We calculated the mean nearest-neighbour distance and formation energy for 13 crystals of space group Pm that contain carbon with r2SCAN in VASP, and the results are listed below.

```
crystal     mean nearest-neighbour distance (Å)  formation energy (eV/atom)
Zr3Hf5C2N6                               2.2613                       −1.81
TaNbW2C2N2                               2.2092                       −0.76
TiTa2Nb3C6                               2.2079                       −0.79
Hf2Nb2CN3                                2.2003                       −1.49
NbMoCN                                   2.1762                       −0.60
Si3Ge2PbC2                               2.0493                        0.37
Si3Ge2SnC2                               2.0437                        0.25
Si3SnPbC3                                2.0066                        0.42
Si5GeSn2C4                               1.9840                        0.66
Si3Sn2C3                                 1.9334                        0.72
Si8Ge3C5                                 1.9115                        0.40
Si5SnC6                                  1.8962                       −0.10
Si5C3                                    1.8424                        0.15
```

The highest formation energy belongs to Si3Sn2C3 (0.72 eV/atom), and the lowest to Zr3Hf5C2N6 (−1.81 eV/atom). There is a tendency here: a larger mean nearest-neighbour distance usually goes along with a lower formation energy. The trend is not followed by Si3SnPbC3 and Si5SnC6. The mean nearest-neighbour distance of Si3SnPbC3 is larger (2.0066 Å, against 1.8962 Å for Si5SnC6), while the formation energy of Si3SnPbC3, at 0.42 eV/atom, is higher than the −0.10 eV/atom of Si5SnC6. A further exception shows up when we compare Si5GeSn2C4 with Si5C3. Even though Si5GeSn2C4 has the larger mean nearest-neighbour distance of the two (1.9840 Å versus 1.8424 Å), the formation energy of Si5GeSn2C4 is higher, with 0.66 eV/atom while Si5C3 reaches 0.15 eV/atom. On average, the formation energy is 0.36 eV/atom for the 8 crystals that contain silicon and −1.09 eV/atom for the remaining ones.